## Calculated density of states near the Fermi level and outward shift of the neighbours of point defects in crystals that contain indium

Calculations with r2SCAN in VASP have given us the density of states near the Fermi level and outward shift of the neighbours of 10 point defects in crystals that contain indium, which are set out in the table below.

| crystal | crystal structure | defect | DOS within 0.4 eV of the Fermi level (states/eV per atom) | mean outward shift of neighbours (Å) |
|---|---|---|---|---|
| InAuO2 | R-3m | O vacancy, cell of 27 atoms | 0.006 | −0.3 |
| TaNbIn2N4 | P-6m2 | In-on-Nb antisite, cell of 32 atoms | 0.197 | 0.1 |
| InAg3 | P-3m1 | In-on-Ag antisite (next to 12 Ag), cell of 36 atoms | 0.296 | 0.0 |
| Li2InAg | F-43m | Li vacancy (next to 4 In and 4 Li), cell of 31 atoms | 0.328 | −0.1 |
| LaInO | P4/nmm | In-on-La antisite, cell of 24 atoms | 0.356 | 0.0 |
| In2GeTe4 | – | In vacancy, sheet, cell of 27 atoms | 0.365 | −0.1 |
| AgInTe2 | R-3m | Te-on-Ag antisite, cell of 28 atoms | 0.366 | 0.1 |
| In2Pt | antifluorite | Pt vacancy, cell of 23 atoms | 0.419 | −0.1 |
| YIn3 | Cu3Au type | Y vacancy, cell of 31 atoms | 0.436 | −0.1 |
| LaIn3 | Cu3Au type | La-on-In antisite, cell of 32 atoms | 0.457 | 0.1 |

The highest density of states near the Fermi level in the table belongs to the La-on-In antisite in LaIn3 (0.457 states/eV per atom), and the lowest to the O vacancy in InAuO2 (0.006 states/eV per atom). Within this set, the outward shift of the neighbours does not follow the density of states near the Fermi level in any recognisable way.